## Computed lattice parameter a and density of crystals with the rutile structure

The following 10 crystals with the rutile structure were calculated with PET-OMAD-S in UPET, and the table reports their lattice parameter a and density. The mean atomic mass requires no calculation beyond the chemical formula of each crystal.

\begin{tabular}{lrrr}
\hline
crystal & mean atomic mass (u) & a (Å) & density (g/cm³) \\
\hline
Hf2N & 123.7 & 5.304 & 13.60 \\
RhSe2 & 87.0 & 5.565 & 7.19 \\
GeO2 & 34.9 & 4.427 & 6.15 \\
GeSe2 & 76.9 & 6.138 & 5.48 \\
Ti2N & 36.6 & 4.898 & 5.05 \\
SiO2 & 20.0 & 4.195 & 4.23 \\
SrBr2 & 82.5 & 7.008 & 3.60 \\
CaBr2 & 66.6 & 6.730 & 3.39 \\
Li2O & 10.0 & 4.286 & 1.77 \\
BeH2 & 3.7 & 3.810 & 1.10 \\
\hline
\end{tabular}

Taken as a whole, the entries with a larger lattice parameter a also show a higher mean atomic mass in most cases. CaBr2 and Hf2N run counter to this tendency. CaBr2 has the larger lattice parameter a of the two, 6.730 Å against 5.304 Å, but a lower mean atomic mass, 66.6 u against 123.7 u. Splitting the table by whether the crystals contain oxygen gives mean lattice parameters a of 4.303 Å for those 3 and 5.636 Å for the rest. The largest lattice parameter a in the table belongs to SrBr2 (7.008 Å), and the smallest to BeH2 (3.810 Å).